The table below lists the defect formation energy and density of states near the Fermi level of 20 nitrogen interstitials, all calculated with PBEsol in VASP 6.6.1.

```
crystal   crystal structure                                                                     defect  defect formation energy (eV)  DOS within 0.4 eV of the Fermi level (states/eV per atom)
WSi2                 I4/mmm  N interstitial, −1.2% biaxial strain in the (001) plane, cell of 28 atoms                           2.9                                                      0.152
HfN               NiAs type                                           N interstitial, cell of 37 atoms                           3.0                                                      0.222
ZrC               rock salt                                           N interstitial, cell of 33 atoms                           2.9                                                      0.235
Nb3CN2                P-6m2                                           N interstitial, cell of 25 atoms                           2.0                                                      0.236
HfTi2CN2              P-3m1                                           N interstitial, cell of 25 atoms                           2.5                                                      0.262
HfTa4C5                C2/m                                           N interstitial, cell of 31 atoms                           3.6                                                      0.269
Zr2CN                  Pmmm    N interstitial, +3% biaxial strain in the (100) plane, cell of 33 atoms                           1.8                                                      0.269
Zr2SeC                 R-3m                                           N interstitial, cell of 29 atoms                           0.6                                                      0.311
Cu2As                P4/nmm                                           N interstitial, cell of 25 atoms                           2.3                                                      0.324
HfTi3N4                R-3m                                           N interstitial, cell of 33 atoms                           4.3                                                      0.357
Al                      hcp                                           N interstitial, cell of 37 atoms                          −1.2                                                      0.391
Al7Ni                  C2/m                                           N interstitial, cell of 33 atoms                          −1.0                                                      0.396
Hf2S               P6_3/mmc                                           N interstitial, cell of 25 atoms                          −3.9                                                      0.398
W2MoN3                P-6m2                                           N interstitial, cell of 25 atoms                           2.7                                                      0.401
Ti6SeS5               P-6m2                                           N interstitial, cell of 37 atoms                           1.2                                                      0.585
Ti5Ge3             P6_3/mcm                                           N interstitial, cell of 33 atoms                          −4.2                                                      0.705
Ru6WMo                P-6m2                                           N interstitial, cell of 25 atoms                          −0.2                                                      0.767
Zr3Hg                 Pm-3n                                           N interstitial, cell of 33 atoms                          −1.8                                                      0.808
Fe                      bcc                                           N interstitial, cell of 33 atoms                           0.1                                                      0.932
Nb                   I4/mmm  N interstitial, +1.5% biaxial strain in the (001) plane, cell of 33 atoms                          −3.0                                                      1.133
```

The N interstitial in Nb has the highest density of states near the Fermi level in the table, at 1.133 states/eV per atom, and the N interstitial in WSi2 has the lowest density of states near the Fermi level, at 0.152 states/eV per atom. Crystals with a higher density of states near the Fermi level tend to have a lower defect formation energy, though this is not a strict rule. The tendency does not hold for the N interstitial in HfTi3N4 and the N interstitial in Nb3CN2. The density of states near the Fermi level of the N interstitial in HfTi3N4 is higher, 0.357 states/eV per atom compared with 0.236 states/eV per atom, but its defect formation energy, 4.3 eV, is higher than that of the N interstitial in Nb3CN2, 2.0 eV. Of the crystals in the table, 6 contain carbon. Their mean density of states near the Fermi level is 0.264 states/eV per atom, while the others have a mean of 0.541 states/eV per atom. With nearly equal density of states near the Fermi level (0.396 states/eV per atom and 0.401 states/eV per atom), the N interstitial in Al7Ni and the N interstitial in W2MoN3 still end up with quite different values of the defect formation energy, −1.0 eV and 2.7 eV. These are neutral defects. Their energies are taken relative to the pure elements, with which atoms are exchanged.